Calculated band gap, lattice parameter a and density of crystals of space group P-31m that contain oxygen

This table covers 7 crystals of space group P-31m that contain oxygen. The columns give band gap, lattice parameter a and density, calculated with PBE in GPAW. No calculation is needed for the mean atomic mass. The formula gives it.

\begin{tabular}{lrrrr}
\hline
crystal & band gap (eV) & a (Å) & mean atomic mass (u) & density (g/cm³) \\
\hline
SrBi2O6 & 1.3 & 5.63 & 66.84 & 6.69 \\
PbAs2O6 & 2.1 & 4.98 & 50.34 & 6.30 \\
AlInCu2O4 & 0.9 & 5.40 & 41.61 & 5.68 \\
NiAs2O6 & 1.2 & 4.85 & 33.84 & 5.52 \\
BaSb2O6 & 3.0 & 5.38 & 52.98 & 5.40 \\
SrSb2O6 & 2.9 & 5.34 & 47.46 & 5.26 \\
SrAs2O6 & 3.2 & 4.96 & 37.05 & 4.72 \\
\hline
\end{tabular}

A higher density mostly goes with a smaller band gap. SrBi2O6 and AlInCu2O4 break the trend. The density is higher for SrBi2O6 (6.69 g/cm³) than for AlInCu2O4 (5.68 g/cm³). The band gap is larger for SrBi2O6 (1.3 eV) than for AlInCu2O4 (0.9 eV). In the series SrAs2O6 3.2 eV, SrSb2O6 2.9 eV, SrBi2O6 1.3 eV, one element changes down its group. The band gap falls at every step. The band gap is largest for SrAs2O6 (3.2 eV) and smallest for AlInCu2O4 (0.9 eV).

Calculated band gaps from PBE usually fall short of measured band gaps.